## Maximum gap near the Fermi level and maximum shift of a host atom of point defects in crystals that contain sulfur

The table lists maximum gap near the Fermi level and maximum shift of a host atom for 20 point defects in crystals that contain sulfur, calculated with PBEsol in VASP 6.6.1.

| crystal | crystal structure | defect | max. gap near the Fermi level (eV) | max. shift of a host atom (Å) |
|---|---|---|---|---|
| Zn2Cd2TeSe2S | P3m1 | Cd-on-Te antisite, cell of 32 atoms | 0.760 | 0.09 |
| Zn2CdSeS2 | Imm2 | Zn-on-Cd antisite, cell of 30 atoms | 1.201 | 0.16 |
| Lu2MnS4 | spinel | Lu vacancy, cell of 27 atoms | 0.567 | 0.16 |
| Ag3AsS3 | R3c | Ag vacancy, cell of 27 atoms | 1.044 | 1.38 |
| SrLuCuS3 | Cmcm | Lu vacancy, cell of 35 atoms | 1.378 | 0.21 |
| Mg8SeS7 | P3m1 | S vacancy (site 6 of 7), cell of 47 atoms | 1.939 | 0.31 |
| MgAl2S4 | spinel | Al-on-Mg antisite, cell of 28 atoms | 2.227 | 0.11 |
| CuInS2 | P6_3/mmc | S vacancy, cell of 31 atoms | 0.550 | 1.17 |
| Ag2S | Cmcm | S vacancy, −2.4% biaxial strain in the (001) plane, cell of 23 atoms | 0.607 | 1.34 |
| Mg3Cd3Se2S4 | Cm | Cd-on-Mg antisite (next to 5 S and 1 Se), cell of 36 atoms | 0.436 | 0.06 |
| Cd2SeS | P3m1 | Cd interstitial, cell of 37 atoms | 0.320 | 0.16 |
| PdS2 | – | Pd vacancy, sheet, cell of 23 atoms | 0.838 | 0.22 |
| ZnS | P6_3mc | Zn vacancy (site 3 of 3), cell of 35 atoms | 1.882 | 0.10 |
| NbCu3S4 | P-43m | Cu vacancy, cell of 31 atoms | 1.633 | 0.10 |
| MgSc4ZnS8 | F-43m | Zn-on-Sc antisite, cell of 28 atoms | 1.005 | 0.04 |
| Cd4Se3S | P3m1 | S vacancy, cell of 31 atoms | 1.102 | 0.77 |
| Li2AlInS4 | I-4 | Li vacancy (site 2 of 2), cell of 31 atoms | 2.732 | 0.06 |
| Hf2SN2 | Immm | S vacancy, cell of 24 atoms | 0.942 | 0.10 |
| HfSeS | – | S-on-Se antisite, sheet, cell of 36 atoms | 1.045 | 0.02 |
| Zn4Hg2SeS5 | R3m | Hg vacancy (next to 3 S and 1 Se), cell of 35 atoms | 0.627 | 0.33 |

The largest maximum gap near the Fermi level in the table belongs to the Li vacancy in Li2AlInS4 (2.732 eV), the smallest to the Cd interstitial in Cd2SeS (0.320 eV). Sorting the crystals by maximum shift of a host atom does not bring any clear order into their maximum gaps near the Fermi level.